Values of surface energy and work function are given for 16 films that contain scandium. All were obtained from PBE calculations performed with Quantum ESPRESSO 7.5.

```
crystal           crystal structure    film  surface energy (J/m²)  work function (eV)
ScAl2InN4(11-20)               R-3m   4.6 Å                  2.325                 4.5
ScAg2(001)                   I4/mmm   9.0 Å                  1.280                 4.4
ScAuSn(110)            half-Heusler   6.9 Å                  1.234                 4.3
ScSb(001)                 rock salt  14.7 Å                  0.527                 4.3
ScAuGe(11-20)                P6_3mc   4.4 Å                  1.130                 4.3
ScP(001)                  rock salt   8.0 Å                  0.756                 4.2
Sc3InN4(11-20)                 R-3m   4.9 Å                  2.511                 4.0
ScTaGe4(110)                   F222   8.9 Å                  1.440                 3.9
Sc5PN4(001)                    I4/m   7.1 Å                  0.698                 3.8
YSc4N5(100)                    C2/m   4.7 Å                  3.042                 3.8
Sc4GaIn(11-20)                P-6m2   9.9 Å                  1.137                 3.7
ScN(001)                  rock salt  18.0 Å                  1.188                 3.6
LiSc2Pt(110)                Heusler   7.0 Å                  1.239                 3.6
ScCu(110)                 CsCl type   9.2 Å                  1.268                 3.5
Sc4AlN5(100)                   C2/m   4.5 Å                  3.353                 3.5
LaScSi(100)                  I4/mmm   4.3 Å                  0.993                 2.8
```

Among the crystals listed, the surface energy gives no clear indication of the work function. ScAg2(001) and ScCu(110) differ little in surface energy, 1.280 J/m² compared with 1.268 J/m², but considerably in work function, 4.4 eV compared with 3.5 eV. ScAl2InN4(11-20) has the largest work function in the table, 4.5 eV. The smallest value, 2.8 eV, belongs to LaScSi(100).